The following table gives calculated values of effective electron mass, mean nearest-neighbour distance and formation energy for 7 crystals of space group C2/c. The calculations were carried out in GPAW 26.7.0 at the PBEsol level.

| crystal | electron mass (mₑ) | mean nearest-neighbour distance (Å) | formation energy (eV/atom) |
|---|---|---|---|
| GeO2 | 0.5 | 1.7570 | -1.5923 |
| Li7VAs4 | 1.5 | 2.4832 | -0.6227 |
| Li7NbAs4 | 0.8 | 2.5503 | -0.6606 |
| SnO2 | 0.3 | 1.9801 | -1.4346 |
| MgGeO3 | 0.3 | 1.8176 | -2.1879 |
| Li7TaAs4 | 0.7 | 2.5504 | -0.6574 |
| SiO2 | 0.5 | 1.6280 | -2.7514 |

Of all the crystals listed, Li7TaAs4 shows the largest mean nearest-neighbour distance (2.5504 Å) and SiO2 the smallest (1.6280 Å). On the whole, the mean nearest-neighbour distance is larger where the formation energy is higher, even if not every pair of crystals follows this pattern. An exception to the trend appears when GeO2 is compared with MgGeO3. The formation energy of GeO2, -1.5923 eV/atom, is higher than that of MgGeO3, -2.1879 eV/atom, and still its mean nearest-neighbour distance is smaller, 1.7570 Å against 1.8176 Å. Along the series Li7VAs4 2.4832 Å, Li7NbAs4 2.5503 Å, Li7TaAs4 2.5504 Å, in which a single element is replaced by the next heavier member of its group, the mean nearest-neighbour distance rises at every step.